**Table: mean nearest-neighbour distance, density of states near the Fermi level, net spin moment per atom and degree of spin polarisation near the Fermi level of crystals that contain palladium**

For 11 crystals that contain palladium, the mean nearest-neighbour distance, density of states near the Fermi level, net spin moment per atom and degree of spin polarisation near the Fermi level were calculated with PBEsol using GPAW, and the results are collected in the table below.

```
crystal            mean nearest-neighbour distance (Å)  DOS within 0.2 eV of the Fermi level (states/eV per atom)  net moment per atom (μB)  degree of spin polarisation (%)
FePd2Ir (Heusler)                               2.6380                                                       1.44                     0.846                              0.5
MnPd5 (Cmmm)                                    2.7086                                                       1.18                     0.803                             15.1
VPdPtSi (Pmc2_1)                                2.5245                                                       0.85                     0.304                             28.9
CoPd4PtSi3 (Pm)                                 2.4172                                                       0.46                     0.088                             40.1
MnCoPd6 (P4/mmm)                                2.6937                                                       1.16                     0.948                             41.8
CoPdB (Ima2)                                    2.1149                                                       0.95                     0.233                             43.2
Fe2CoPd (Cmcm)                                  2.4395                                                       0.74                     1.840                             56.7
Fe3Pd (Cmmm)                                    2.5976                                                       1.03                     2.087                             66.6
FeCoPd (I4mm)                                   2.4804                                                       1.02                     1.584                             67.2
FeCoPd2 (Pmmm)                                  2.6311                                                       0.98                     1.387                             70.7
Fe3Co2Pd (P-3m1)                                2.4313                                                       1.06                     2.024                             73.9
```

The mean nearest-neighbour distance ranges from 2.1149 Å for CoPdB to 2.7086 Å for MnPd5. Crystals with a higher density of states near the Fermi level tend to have a larger mean nearest-neighbour distance as well, although the trend is not perfect. Fe3Co2Pd and VPdPtSi go against this tendency. The density of states near the Fermi level is higher for Fe3Co2Pd (1.06 states/eV per atom) than for VPdPtSi (0.85 states/eV per atom), whereas the mean nearest-neighbour distance of Fe3Co2Pd, 2.4313 Å, is smaller than that of VPdPtSi, 2.5245 Å. CoPdB likewise does not follow the trend when set against Fe2CoPd. Its density of states near the Fermi level is higher (0.95 states/eV per atom versus 0.74 states/eV per atom), whereas its mean nearest-neighbour distance is smaller (2.1149 Å versus 2.4395 Å).